All of the numbers in the following table come from calculations with GFN1-xTB, run in tblite 0.8.0. They give the band gap and volume per atom of 13 crystals that contain sulfur.

```
crystal            band gap (eV)  volume per atom (Å³)
NbWMo2S8 (Cm)              0.000                  16.9
TlMo6S8 (R-3)              0.000                  20.3
W3SnS8 (Imm2)              0.000                  17.7
Ti3SiS8 (C2/m)             0.000                  16.8
NbWMo2S8 (Pmm2)            0.000                  17.2
TiS2 (Pa-3)                0.000                  16.5
HfW3Se4S4 (P-6m2)          0.231                  18.9
WMoSe2S2 (R3m)             0.976                  18.2
W3MoSe5S3 (Cm)             1.321                  18.3
W2Se3S (Pmn2_1)            1.411                  18.3
W2SeS3 (R3m)               1.506                  17.3
W3MoS8 (Cm)                1.606                  17.0
W3SeS5 (Cm)                1.696                  17.2
```

Knowing the band gap of a crystal in this table does not tell us much about its volume per atom, since the two show no clear relation here.